Listed are 9 crystals of space group P3m1 with their elastic constant C44, minimum optical phonon frequency and formation energy, as calculated with rVV10 in the unnamed plane-wave code.

```json
[
  {"crystal": "VW3Se2S6", "C44 (GPa)": 12.4, "min. optical phonon at Γ (cm⁻¹)": 16.0, "formation energy (eV/atom)": -0.8193},
  {"crystal": "TiSnSe2S2", "C44 (GPa)": 8.2, "min. optical phonon at Γ (cm⁻¹)": 25.2, "formation energy (eV/atom)": -0.7909},
  {"crystal": "Al4TeSeS2", "C44 (GPa)": 8.4, "min. optical phonon at Γ (cm⁻¹)": 22.8, "formation energy (eV/atom)": -0.7329},
  {"crystal": "Ga3InS4", "C44 (GPa)": 10.5, "min. optical phonon at Γ (cm⁻¹)": 23.2, "formation energy (eV/atom)": -0.6954},
  {"crystal": "Ga3InSe4", "C44 (GPa)": 9.8, "min. optical phonon at Γ (cm⁻¹)": 19.5, "formation energy (eV/atom)": -0.5223},
  {"crystal": "SnBiBr", "C44 (GPa)": 4.3, "min. optical phonon at Γ (cm⁻¹)": 45.8, "formation energy (eV/atom)": -0.3158},
  {"crystal": "Ga3InTe4", "C44 (GPa)": 10.2, "min. optical phonon at Γ (cm⁻¹)": 18.8, "formation energy (eV/atom)": -0.3102},
  {"crystal": "Bi5SbTe7Se2", "C44 (GPa)": 25.3, "min. optical phonon at Γ (cm⁻¹)": 15.3, "formation energy (eV/atom)": -0.2419},
  {"crystal": "GePbSe3", "C44 (GPa)": 4.0, "min. optical phonon at Γ (cm⁻¹)": 29.8, "formation energy (eV/atom)": -0.2059}
]
```

Where the elastic constant C44 is higher, the minimum optical phonon frequency is mostly lower. An exception: the elastic constant C44 of Ga3InS4 is higher than that of Ga3InSe4 (10.5 GPa against 9.8 GPa), whereas its minimum optical phonon frequency is higher (23.2 cm⁻¹ against 19.5 cm⁻¹). Averaged over the 3 crystals that contain tellurium, the elastic constant C44 is 14.6 GPa. For the rest it is 8.2 GPa. Bi5SbTe7Se2 has the highest elastic constant C44 in the table, 25.3 GPa. The lowest elastic constant C44, 4.0 GPa, belongs to GePbSe3. Along Ga3InS4 10.5 GPa, Ga3InSe4 9.8 GPa, Ga3InTe4 10.2 GPa, where only one element changes down its group, the elastic constant C44 shows no consistent trend.